Summary of computed density and volume per atom for crystals that contain chlorine

The table lists the density and volume per atom of 9 crystals that contain chlorine, calculated with PBE in VASP 6.6.1. Unlike the other columns, the mean atomic mass was derived from the chemical formula rather than from the calculations.

```
crystal            mean atomic mass (u)  density (g/cm³)  volume per atom (Å³)
Cu2Cl (Pnnm)                       54.2            5.343                 16.84
LiCl (C2)                          21.2            2.067                 17.03
Mo2Cl (P4/nmm)                     75.8            6.633                 18.97
HCl (Fmmm)                         18.2            1.468                 20.62
HCl (I4/mmm)                       18.2            1.270                 23.84
SnCl (R-3m)                        77.1            5.049                 25.35
CaCl (P4/mmm)                      37.8            2.377                 26.38
RbK15Cl16 (Fm-3m)                  38.7            2.273                 28.29
PtICl (P-1)                       119.1            4.661                 42.45
```

A tendency was seen for the mean atomic mass to be higher in crystals with a higher density. For Cu2Cl and PtICl, the relation was reversed: Cu2Cl had the higher density (5.343 g/cm³, compared with 4.661 g/cm³), yet its mean atomic mass (54.2 u) was lower than that of PtICl (119.1 u). The volume per atom of PtICl is 42.45 Å³, against 16.84 Å³ for Cu2Cl. This larger volume makes PtICl the less dense crystal even though its atoms are heavier. The highest density in the set belonged to Mo2Cl, at 6.633 g/cm³, while HCl (I4/mmm) had the lowest density, at 1.270 g/cm³. With PBE, volumes usually come out slightly above measured values, and densities correspondingly slightly below.